Calculated work function, band gap and mean nearest-neighbour distance of films with (11-20) faces that contain bismuth

The following table holds calculated work function, band gap and mean nearest-neighbour distance for 12 films with (11-20) faces that contain bismuth. The unnamed code was used with PBE for all of them.

| crystal | crystal structure | film | work function (eV) | band gap (eV) | mean nearest-neighbour distance (Å) |
|---|---|---|---|---|---|
| Bi(11-20) | – | 14 Å, Bi at the surface | 4.01 | 0.0 | 3.06 |
| InBi(11-20) | NiAs type | 4.3 Å | 4.50 | 0.0 | 3.14 |
| ZnSiBi2(11-20) | R3m | 6.8 Å | 4.41 | 0.0 | 2.66 |
| LuScPt2Bi2(11-20) | R3m | 7.0 Å | 3.93 | 0.0 | 2.78 |
| Bi2As(11-20) | – | 14 Å, As at the surface | 4.52 | 0.0 | 2.74 |
| Y2Ni2BiSb(11-20) | R3m | 6.8 Å | 3.70 | 0.0 | 2.68 |
| RuBiO3(11-20) | R3c | 5.8 Å | 4.28 | 0.0 | 2.00 |
| Na6BiSb(11-20) | P-6m2 | 8.1 Å | 3.53 | 0.0 | 3.10 |
| Ga2BiSb(11-20) | R3m | 6.7 Å | 4.33 | 0.0 | 2.72 |
| SnBi2(11-20) | – | 14 Å, Sn at the surface | 4.08 | 0.0 | 3.05 |
| CuBi(11-20) | NiAs type | 8.8 Å | 4.18 | 0.0 | 2.66 |
| CuAuSnBi(11-20) | P3m1 | 6.7 Å | 4.39 | 0.0 | 2.71 |

InBi(11-20) has the largest mean nearest-neighbour distance, with 3.14 Å. RuBiO3(11-20) has the smallest, with 2.00 Å. In this table the mean nearest-neighbour distance and the work function show no clear relation. A similar mean nearest-neighbour distance does not mean a similar work function. InBi(11-20) and Na6BiSb(11-20) show this. Their mean nearest-neighbour distances are 3.14 Å and 3.10 Å, their work functions 4.50 eV and 3.53 eV.